### Computed density and mean nearest-neighbour distance of selected crystals of space group P-42m

The following entries cover 14 crystals of space group P-42m. Their density and mean nearest-neighbour distance are calculated values, obtained with SevenNet-l3i5+D3(BJ) in SevenNet 0.13.0. The column of mean atomic mass is fixed by the formula of each crystal and is not a computed result. These calculations say nothing about whether each crystal can be prepared, and some of them exist only on paper.

```
crystal      density (g/cm³)  mean nearest-neighbour distance (Å)  mean atomic mass (u)
ScAlB2N4                 3.5                               1.7310                    19
ScAl2GaN4                4.0                               1.9355                    28
Y2ScAlN4                 4.2                               2.0527                    38
ScAlGa2N4                4.7                               1.9433                    33
Zr3HfS8                  4.8                               2.5593                    59
BaCa3Zr4O12              4.9                               2.1873                    41
Sc2GaInN4                5.0                               2.0367                    41
Al2GaInN4                5.2                               1.9438                    37
ZrTiGe2O8                5.5                               1.8766                    34
Y2GaInN4                 5.5                               2.0941                    52
Ba3CaZr4O12              5.7                               2.2321                    50
ZrTiNb2O8                5.8                               1.9812                    38
GaInB2N4                 5.9                               1.7429                    33
ZrHf2TiO8                8.0                               1.9907                    52
```

Crystals with a larger mean nearest-neighbour distance tend to have a higher mean atomic mass as well, although the relation is not strict. Compared with ZrHf2TiO8, BaCa3Zr4O12 has the larger mean nearest-neighbour distance (2.1873 Å against 1.9907 Å) and yet the lower mean atomic mass (41 u against 52 u). At one end of the range stands Zr3HfS8, with a mean nearest-neighbour distance of 2.5593 Å. At the other stands ScAlB2N4, with 1.7310 Å.